Crystals of space group P-1: band gaps

We calculate the band gaps of 16 crystals of space group P-1 with r2SCAN, running VASP, and collect the results in this table. The calculations start from structures already relaxed with PBE. The mean atomic mass does not come from the calculations. It follows directly from the formula.

\begin{tabular}{lrr}
\hline
crystal & band gap (eV) & mean atomic mass (u) \\
\hline
Pb5SeS4 & 0.76 & 124.3 \\
LuGaAg2O4 & 1.51 & 65.6 \\
ZnCdPt2F12 & 2.49 & 49.7 \\
HfSiSn2O8 & 2.95 & 47.7 \\
Na2CuW2O8 & 1.22 & 46.6 \\
TaNb2VO8 & 0.00 & 45.5 \\
RuP4 & 1.32 & 45.0 \\
Zr2HfTiO8 & 2.84 & 44.7 \\
Li2CuW2O8 & 1.24 & 44.1 \\
HfSiGeSnO8 & 2.55 & 43.8 \\
AgSnF6 & 0.00 & 42.6 \\
BiSbP2O10 & 1.68 & 39.5 \\
MnP4 & 0.61 & 35.8 \\
ZrSiGe2O8 & 2.69 & 32.7 \\
Sc8AlInN10 & 0.90 & 32.1 \\
Sc8AlGaN10 & 0.75 & 29.8 \\
\hline
\end{tabular}

Nearly equal band gaps (0.76 eV for Pb5SeS4, 0.75 eV for Sc8AlGaN10) go with clearly different mean atomic masses (124.3 u and 29.8 u). The band gap and the mean atomic mass show no clear relation in this table. Averaged over the 3 crystals that contain hafnium, the band gap comes to 2.78 eV. The other crystals give a mean of 1.17 eV.